**Point defects in crystals that contain indium: maximum shift of a host atom and outward shift of the neighbours**

Below are maximum shift of a host atom and outward shift of the neighbours for 18 point defects in crystals that contain indium. Every value is a calculated result. The calculations used PBEsol and were run in the unnamed code.

| crystal | crystal structure | defect | max. shift of a host atom (Å) | mean outward shift of neighbours (Å) |
|---|---|---|---|---|
| InN | rock salt | In vacancy, cell of 31 atoms | 0.16 | 0.2 |
| Ga5InP6 | Cm | In-on-P antisite (site 1 of 4), cell of 36 atoms | 0.25 | 0.2 |
| Ga3In3SbAs5 | P3m1 | Ga vacancy (site 2 of 3), cell of 35 atoms | 2.09 | -0.5 |
| AlIn2N3 | Cm | N vacancy (site 4 of 6), cell of 23 atoms | 0.17 | -0.1 |
| Al3In5Sb6P2 | Pm | In-on-Sb antisite (site 4 of 6), cell of 32 atoms | 0.17 | 0.0 |
| InAgS2 | Fdd2 | S vacancy, −1% biaxial strain in the (110) plane, cell of 31 atoms | 0.90 | -0.6 |
| GaInS3 | R3c | Ga-on-In antisite, cell of 40 atoms | 0.14 | -0.1 |
| In2Cu2SeS3 | C2 | Se-on-S antisite (site 1 of 2), cell of 32 atoms | 0.16 | 0.1 |
| GaIn2P3 | P3m1 | P vacancy (site 6 of 6), cell of 35 atoms | 0.61 | -0.1 |
| GaInO3 | Cm | Ga-on-In antisite (6-fold site), cell of 30 atoms | 0.27 | 0.0 |
| AlGa2InAs4 | P-4m2 | In vacancy, cell of 63 atoms | 0.43 | -0.4 |
| GaIn5SbAs5 | P3m1 | Ga-on-In antisite (site 5 of 5), cell of 48 atoms | 0.14 | -0.1 |
| AlGa2InSb4 | Pmm2 | In-on-Ga antisite (site 2 of 2), cell of 32 atoms | 0.12 | 0.1 |
| Al3In4Sb7 | Cm | Sb vacancy (site 3 of 7), cell of 41 atoms | 2.96 | -0.7 |
| GaInTe2 | Pm | Te-on-In antisite (site 1 of 3), cell of 24 atoms | 0.09 | 0.1 |
| ScInO3 | R3c | O vacancy, cell of 39 atoms | 0.48 | -0.1 |
| InSnPBr | R3m | P vacancy, cell of 27 atoms | 0.56 | -0.1 |
| AlInSbAs | P3m1 | Sb-on-In antisite, cell of 36 atoms | 0.14 | 0.1 |

The maximum shift of a host atom and the outward shift of the neighbours mostly move in opposite directions. Where the maximum shift of a host atom is larger, the outward shift of the neighbours is usually smaller. Compare the In-on-P antisite in Ga5InP6 with the Ga-on-In antisite in GaInS3. The maximum shift of a host atom is 0.25 Å for the In-on-P antisite in Ga5InP6 and 0.14 Å for the Ga-on-In antisite in GaInS3, so it is larger for the In-on-P antisite in Ga5InP6. The outward shift of the neighbours is 0.2 Å for the In-on-P antisite in Ga5InP6 and -0.1 Å for the Ga-on-In antisite in GaInS3, which is larger for the In-on-P antisite in Ga5InP6.